## Onset of strong absorption, refractive index at 193 nm and refractive index at 589 nm of crystals that contain oxygen

Below are the onset of strong absorption, refractive index at 193 nm and refractive index at 589 nm for 10 crystals that contain oxygen. I computed every value with r2SCAN (shifted to the DD-PBE0 gap) in VASP.

```
crystal    structure  onset of absorption above 10 per μm (eV)  refractive index at 193 nm  refractive index at 589 nm
ZrGe2SnO6     P4/mmm                                      3.52                        1.29                       2.726
Zn2GeO4        I-42d                                      5.11                        1.90                       1.759
SrCaZr2O6     P4/mmm                                      6.22                        2.70                       1.964
Sr2ZrSnO6     P4/mmm                                      6.46                        2.39                       1.901
BaTiO3          P4mm                                      4.18                        1.64                       2.307
PbTiO3          P4mm                                      4.76                        2.92                       2.402
Zn2SiO4        I-42d                                      6.72                        1.88                       1.658
SrCaSn2O6     P4/mmm                                      5.88                        2.12                       1.845
Zn4SiGeO8        I-4                                      5.88                        1.90                       1.705
ZrSnPb2O6     P4/mmm                                      4.42                        2.61                       2.411
```

Of all rows, Zn2SiO4 shows the highest onset of strong absorption, at 6.72 eV. The lowest onset of strong absorption belongs to ZrGe2SnO6, at 3.52 eV. On the whole the onset of strong absorption falls as the refractive index at 589 nm rises, with some exceptions. One exception is SrCaZr2O6: its refractive index at 589 nm is higher than that of Zn2GeO4 (1.964 against 1.759), yet its onset of strong absorption is higher (6.22 eV against 5.11 eV). Sr2ZrSnO6 and Zn4SiGeO8 likewise do not fit. I get a higher refractive index at 589 nm for Sr2ZrSnO6 (1.901) than for Zn4SiGeO8 (1.705), and still the onset of strong absorption of Sr2ZrSnO6 (6.46 eV) is higher than that of Zn4SiGeO8 (5.88 eV). Some of these crystals exist only on paper, and nothing in these calculations tells me whether they can be made.